**Sheets that contain sulfur, with computed band gap and mean nearest-neighbour distance**

Calculations with PBE in GPAW were carried out for 16 sheets that contain sulfur, and the resulting band gap and mean nearest-neighbour distance are tabulated below.

```
crystal	band gap (eV)	mean nearest-neighbour distance (Å)
Ga6Te5S	1.57	2.55
In6Se5S	1.48	2.64
Ga4TeS3	1.42	2.42
Ge6TeS5	1.19	2.45
Pt4Te2SeS5	0.96	2.45
B4SeC2S	0.89	1.72
Hf4TeSe3S4	0.35	2.62
Ga4Te3Se2S	0.18	2.50
Fe4SeS3	0.00	2.19
GaAuSeS	0.00	2.47
ZrSnSe3S	0.00	2.63
WSnSeS3	0.00	2.47
Ta3SeS5	0.00	2.50
NbWMo2Se3S5	0.00	2.45
Si2Sn2Te3SeS4	0.00	2.50
Re3Se2S4	0.00	2.41
```

The largest mean nearest-neighbour distance in the table is found for In6Se5S, at 2.64 Å, and the smallest mean nearest-neighbour distance for B4SeC2S, at 1.72 Å. For the crystals listed here, the mean nearest-neighbour distance cannot be predicted from the band gap in any clear way.